Table of crystals of space group Cm with their volume per atom and effective hole mass

The table below lists the volume per atom and effective hole mass of 11 crystals of space group Cm, all calculated with PBE+D3(BJ) in GPAW.

\begin{tabular}{lrr}
\hline
crystal & volume per atom (Å³) & hole mass (mₑ) \\
\hline
Hf2Se3S & 23.582 & 0.3 \\
As4Se3S3 & 21.668 & 0.3 \\
GaIn2Se3 & 27.516 & 0.1 \\
HfSn3Se3S5 & 23.531 & 0.4 \\
Al2Ga3As4P & 22.499 & 0.2 \\
Mo2TeSe3 & 20.779 & 1.1 \\
Ta2BiPS4O4 & 18.532 & 1.3 \\
GaIn2Se2S & 26.683 & 0.2 \\
MgCdBr2Cl2 & 25.722 & 1.1 \\
Ga2In2Se3S & 25.944 & 0.2 \\
Ga3In3Se4S2 & 25.744 & 0.2 \\
\hline
\end{tabular}

Crystals with a larger volume per atom mostly have a smaller effective hole mass, though not in every case. It doesn't hold for MgCdBr2Cl2 and As4Se3S3. With 25.722 Å³ against 21.668 Å³, MgCdBr2Cl2 has the larger volume per atom of the two, yet its effective hole mass (1.1 mₑ) is larger than that of As4Se3S3 (0.3 mₑ). Hf2Se3S also goes against the trend when compared with Al2Ga3As4P. Its volume per atom is larger at 23.582 Å³ against 22.499 Å³, while its effective hole mass is larger at 0.3 mₑ against 0.2 mₑ. GaIn2Se3 has the largest volume per atom in the table (27.516 Å³), and Ta2BiPS4O4 has the smallest volume per atom (18.532 Å³). MgCdBr2Cl2 and Ga2In2Se3S are practically tied on volume per atom (25.722 Å³ vs. 25.944 Å³), while the effective hole mass differs clearly (1.1 mₑ vs. 0.2 mₑ). For the 4 crystals that contain indium, the mean volume per atom is 26.472 Å³. For all the others it is 22.330 Å³.